### Crystals of four elements and their effective electron mass and band gap

For 12 crystals of four elements, we calculated the effective electron mass and band gap with LDA as implemented in SIESTA. Structural relaxation was carried out earlier with a separate method, HSE06. The mean atomic mass follows from the formula alone and does not come from the calculations.

| crystal | structure | electron mass (mₑ) | mean atomic mass (u) | band gap (eV) |
|---|---|---|---|---|
| RbGaSbH | P3m1 | 0.045 | 69.5 | 0.537 |
| MgSnSbP | I2_12_12_1 | 0.056 | 73.9 | 0.374 |
| AlCdAgTe3 | Cm | 0.072 | 105.0 | 0.350 |
| Cu4SiGeS6 | P1 | 0.193 | 45.6 | 0.762 |
| AlCdNO | Pmc2_1 | 0.215 | 42.3 | 0.800 |
| Mg2AlAgS4 | Aem2 | 0.223 | 39.0 | 1.621 |
| ZnAlNO | Pmc2_1 | 0.264 | 30.6 | 2.156 |
| CuAgSb2S4 | Pmn2_1 | 0.338 | 67.9 | 0.817 |
| CuAg3Sb4S8 | Pm | 0.353 | 70.7 | 0.902 |
| Cu3AgSb4S8 | Pm | 0.358 | 65.1 | 0.785 |
| Al2GaBiO6 | R3 | 0.580 | 42.9 | 2.550 |
| YCu3Bi2O6 | C2/m | 1.702 | 66.1 | 1.648 |

Of all crystals listed, YCu3Bi2O6 has the largest effective electron mass (1.702 mₑ), while RbGaSbH has the smallest effective electron mass (0.045 mₑ). On the whole, the effective electron mass and the band gap rise together, with a larger effective electron mass mostly matching a larger band gap.

The tendency does not hold for Cu3AgSb4S8 and Mg2AlAgS4. Although Cu3AgSb4S8 has a larger effective electron mass, 0.358 mₑ compared with 0.223 mₑ, its band gap of 0.785 eV is smaller than the 1.621 eV of Mg2AlAgS4. The 4 crystals that contain oxygen have a mean effective electron mass of 0.690 mₑ, compared with 0.205 mₑ for the others. As is usual for LDA, the calculated band gaps tend to be smaller than measured ones.